Lattice parameter b, volume per atom and band gap of crystals of space group Imm2 that contain fluorine

This section reports calculated values of the lattice parameter b, volume per atom and band gap for 6 crystals of space group Imm2 that contain fluorine. All calculations were carried out in the unnamed code at the PBE level.

```
crystal    b (Å)  volume per atom (Å³)  band gap (eV)
CsTlClF2  9.6925                 27.59            2.4
CsInBrF2  9.4678                 28.28            2.9
CsTlBrF2  9.7535                 29.42            2.3
CsGaBrF2  9.1527                 30.42            3.2
CsAlBrF2  9.4093                 31.30            2.9
CsTlIF2   9.7284                 33.53            2.0
```

The band gap and the lattice parameter b show a broad tendency to run in opposite directions. Crystals with a larger band gap mostly have a smaller lattice parameter b. A counterexample is provided by CsTlBrF2 and CsTlIF2. The former has the larger band gap, 2.3 eV as opposed to 2.0 eV, but the larger lattice parameter b, 9.7535 Å as opposed to 9.7284 Å. The lattice parameter b varies non-monotonically in the series CsAlBrF2 9.4093 Å, CsGaBrF2 9.1527 Å, CsInBrF2 9.4678 Å, CsTlBrF2 9.7535 Å, where only one element changes, moving down a group. With PBE, calculated volumes are usually a little too large. The densities are correspondingly slightly low.